**Table of formation energy and maximum atomic spin moment for crystals that contain cobalt**

The table holds formation energy and maximum atomic spin moment for 11 crystals that contain cobalt. The values come from PBEsol calculations run in GPAW 26.7.0.

```
crystal    structure  formation energy (eV/atom)  max. spin moment of an atom (μB)
Al2Co          P-3m1                      −0.213                               0.5
MnCo2Ni       P4/mmm                       0.023                               2.0
CoPbSeO         Cmcm                      −0.445                               2.2
Fe3Co5          P3m1                       0.052                               2.0
MnFeCoPt        Pmm2                      −0.090                               2.6
FeCo2Pd5          Pm                       0.010                               3.0
CoRh       CsCl type                       0.214                               2.0
LaCo3Ni2        Cmmm                      −0.074                               1.4
Co3Pd4Sn4       P3m1                      −0.235                               0.7
FeCo6Pd         Pmm2                       0.055                               2.6
CdCoF4          Cmmm                      −1.847                               2.6
```

Sorting by maximum atomic spin moment gives no recognisable order in formation energy. The 4 crystals that contain iron have a mean maximum atomic spin moment of 2.5 μB, the others one of 1.6 μB.